Crystals of space group I-4m2 that contain germanium and their calculated density, formation energy and lattice parameter c

We have now completed optB88-vdW calculations in VASP for 7 crystals of space group I-4m2 that contain germanium, and the table below gives the resulting density, formation energy and lattice parameter c for each of them.

```
crystal    density (g/cm³)  formation energy (eV/atom)   c (Å)
SrCuAgGe2            6.568                      -0.360  10.549
GeBiSbTe4            6.509                      -0.041  12.151
GeBiSbSe4            6.211                      -0.218  11.375
GeBiSbS4             5.186                      -0.350  10.946
SrCuAuGe2            7.998                      -0.453  10.479
SrZnCuGe2            6.112                      -0.418  10.652
SrCuPdGe2            6.816                      -0.551  10.205
```

As the formation energy becomes higher, the lattice parameter c generally becomes larger as well, though a few crystals may depart from this pattern. This tendency does not hold everywhere. SrCuAgGe2 has a higher formation energy than SrZnCuGe2 (-0.360 eV/atom against -0.418 eV/atom), yet its lattice parameter c of 10.549 Å is smaller than the 10.652 Å of SrZnCuGe2. Along GeBiSbS4 10.946 Å, GeBiSbSe4 11.375 Å, GeBiSbTe4 12.151 Å, where only one element is replaced by the next one down its group, each step brings a rise in the lattice parameter c. For the rest of the table the mean lattice parameter c is 10.471 Å, whereas for the 3 crystals that contain antimony it is 11.491 Å. The lattice parameter c ranges from 10.205 Å for SrCuPdGe2 up to 12.151 Å for GeBiSbTe4.